### Computed transverse speed of sound, elastic constant C44 and formation energy across crystals of four elements

Calculated transverse speed of sound, elastic constant C44 and formation energy are given for 10 crystals of four elements, using PBEsol as implemented in the unnamed plane-wave code.

```json
[
  {"crystal": "TiV2MoN4", "structure": "P3m1", "transverse speed of sound (km/s)": 5.807, "C44 (GPa)": 257.0, "formation energy (eV/atom)": -1.199},
  {"crystal": "Hf2AlPt2Sb", "structure": "I-42d", "transverse speed of sound (km/s)": 2.357, "C44 (GPa)": 78.0, "formation energy (eV/atom)": -0.989},
  {"crystal": "KBaTa2O6", "structure": "Fm-3m", "transverse speed of sound (km/s)": 3.782, "C44 (GPa)": 92.7, "formation energy (eV/atom)": -2.900},
  {"crystal": "Ti2Al9Ni2Cu2", "structure": "P3m1", "transverse speed of sound (km/s)": 3.882, "C44 (GPa)": 65.5, "formation energy (eV/atom)": -0.283},
  {"crystal": "LaCuAuGe2", "structure": "I-4m2", "transverse speed of sound (km/s)": 2.102, "C44 (GPa)": 35.6, "formation energy (eV/atom)": -0.619},
  {"crystal": "GaCd2AgS4", "structure": "I-42m", "transverse speed of sound (km/s)": 2.013, "C44 (GPa)": 27.0, "formation energy (eV/atom)": -0.587},
  {"crystal": "MgZnCd2O4", "structure": "P-4m2", "transverse speed of sound (km/s)": 2.174, "C44 (GPa)": 40.8, "formation energy (eV/atom)": -1.511},
  {"crystal": "KLi2AsO4", "structure": "I-42m", "transverse speed of sound (km/s)": 3.179, "C44 (GPa)": 31.8, "formation energy (eV/atom)": -1.871},
  {"crystal": "TiNbAsC", "structure": "P4/mmm", "transverse speed of sound (km/s)": 3.994, "C44 (GPa)": 66.6, "formation energy (eV/atom)": -0.257},
  {"crystal": "HfTiAsC", "structure": "P4/mmm", "transverse speed of sound (km/s)": 3.475, "C44 (GPa)": 72.7, "formation energy (eV/atom)": -0.379}
]
```

With 257.0 GPa, the elastic constant C44 of TiV2MoN4 is the highest in the set. At the other end, GaCd2AgS4 has 27.0 GPa. A higher elastic constant C44 mostly goes with a higher transverse speed of sound, though not in every case. For Hf2AlPt2Sb and Ti2Al9Ni2Cu2, the trend is reversed: 78.0 GPa against 65.5 GPa in elastic constant C44, but 2.357 km/s against 3.882 km/s in transverse speed of sound, so the transverse speed of sound of Hf2AlPt2Sb is lower.